For 10 crystals of three elements, the effective hole mass and band gap were calculated with WC using PySCF 2.15.1, and the results are collected in the following table. Before these calculations, the structures had been relaxed with PBEsol.

| crystal | structure | hole mass (mₑ) | band gap (eV) |
|---|---|---|---|
| YAl3N4 | P-43m | 1.42 | 2.326 |
| ScInN2 | P-4m2 | 1.09 | 1.240 |
| Si4SnC5 | P3m1 | 0.60 | 0.834 |
| TiSnO3 | P4mm | 0.45 | 0.848 |
| In2TeS | Pmn2_1 | 0.41 | 0.484 |
| HfPtGe | half-Heusler | 0.33 | 1.277 |
| LaNiSb | half-Heusler | 0.27 | 0.491 |
| Al2SbAs | P-4m2 | 0.18 | 0.591 |
| Cd2SeS | P-4m2 | 0.18 | 0.633 |
| LaPtSb | half-Heusler | 0.09 | 0.422 |

As a rule, though not without exceptions, the crystals whose effective hole mass is larger are also those whose band gap is larger. Not every pair follows this rule. With 0.60 mₑ against 0.33 mₑ, Si4SnC5 has a larger effective hole mass than HfPtGe, but its band gap is smaller: 0.834 eV compared with 1.277 eV. The values of effective hole mass span the interval between LaPtSb, at 0.09 mₑ, and YAl3N4, at 1.42 mₑ. Of the crystals listed, 3 contain antimony. Their mean effective hole mass is 0.18 mₑ, while the mean for all others is 0.64 mₑ.